Crystals of three elements compared by transverse speed of sound, density and minimum optical phonon frequency

Using MACE 0.3.16 with MACE-MPA-0, we calculated the transverse speed of sound, density and minimum optical phonon frequency of 7 crystals of three elements. Here are the numbers.

| crystal | structure | transverse speed of sound (km/s) | density (g/cm³) | min. optical phonon at Γ (cm⁻¹) |
|---|---|---|---|---|
| HfMoC | P3m1 | 2.172 | 11.60 | 112.5 |
| LiCuH2 | R-3m | 2.424 | 3.22 | 208.7 |
| YMgGe | Cmcm | 3.085 | 4.57 | 86.9 |
| TaMnP2 | P-3m1 | 3.093 | 8.82 | 145.5 |
| NbVMn | Imma | 3.232 | 7.64 | 150.6 |
| LuNbO4 | Cmmm | 3.332 | 7.01 | -190.1 |
| TiAl4Mo | P2/c | 3.652 | 4.53 | 114.4 |

The highest minimum optical phonon frequency in the table belongs to LiCuH2 (208.7 cm⁻¹), and the lowest to LuNbO4 (-190.1 cm⁻¹). In this table there is no clear relation between the density and the minimum optical phonon frequency.

In the phonon table, negative frequencies stand for imaginary ones, which means the structure is not stable in this form.